Table of ionisation energy, electron affinity and minimum direct gap: films with (001) faces

Values: ionisation energy, electron affinity and minimum direct gap of 8 films with (001) faces, obtained from rev-vdW-DF2 calculations run in CP2K. All structures had been relaxed with PBE first.

```
crystal       crystal structure             film  ionisation energy (eV)  electron affinity (eV)  minimum direct gap (eV)
LaNbO4(001)              I4_1/a           11.7 Å                   7.091                   3.216                      3.9
MgTi2O5(001)               Cmcm           10.1 Å                   6.409                   4.282                      2.5
Na3AsS4(001)            P-42_1c           18.0 Å                   6.038                   4.483                      1.6
RuP4(001)                   P-1           11.7 Å                   5.174                   4.946                      0.3
KSbSe2(001)                P2/c            6.3 Å                   5.005                   3.968                      1.0
SiGe(001)                  Pnma  6.8 Å, H-capped                   4.684                   3.728                      1.0
BaAgO2(001)                Cmcm            4.4 Å                   4.491                   4.258                      0.3
ScN(001)              rock salt            4.5 Å                   3.651                   3.136                      0.5
```

The 3 crystals that contain oxygen average 2.2 eV in minimum direct gap, the others 0.9 eV. In most pairs of crystals, the one with the larger minimum direct gap also has the higher ionisation energy. Compare SiGe(001) and RuP4(001): the minimum direct gap is 1.0 eV against 0.3 eV, so larger for SiGe(001), but the ionisation energy of SiGe(001), 4.684 eV, is lower than the 5.174 eV of RuP4(001).